Calculations with PBE+D3(BJ) in VASP 6.6.1 give the basal-plane products of resistivity and mean free path of the 8 crystals of space group P3m1 collected in the table. The column for mean atomic mass is included for comparison. It is fixed by the formula rather than obtained from the calculations.

| crystal | basal-plane product of resistivity and mean free path (×10⁻¹⁶ Ω m²) | mean atomic mass (u) |
|---|---|---|
| NbMoSeS3 | 19.394 | 60.7 |
| VWSeS3 | 34.687 | 68.3 |
| NbWSeS3 | 19.766 | 75.3 |
| TaMoTeS3 | 22.241 | 83.4 |
| TaWSeS3 | 20.573 | 90.0 |
| TaWSe2S2 | 21.040 | 97.8 |
| PdTeSe | 11.849 | 104.3 |
| Hf2TeSe3 | 46.076 | 120.2 |

Of all the crystals listed, Hf2TeSe3 has the largest basal-plane product of resistivity and mean free path (46.076 ×10⁻¹⁶ Ω m²) and PdTeSe the smallest (11.849 ×10⁻¹⁶ Ω m²). There is no obvious connection here between mean atomic mass and basal-plane product of resistivity and mean free path. The series VWSeS3 34.687 ×10⁻¹⁶ Ω m², NbWSeS3 19.766 ×10⁻¹⁶ Ω m², TaWSeS3 20.573 ×10⁻¹⁶ Ω m² differs in a single element, taken from further down the same group each time, yet the basal-plane product of resistivity and mean free path does not follow a steady trend along it. Calculations of this kind do not show whether all of these crystals can actually be made, and some of them exist only on paper.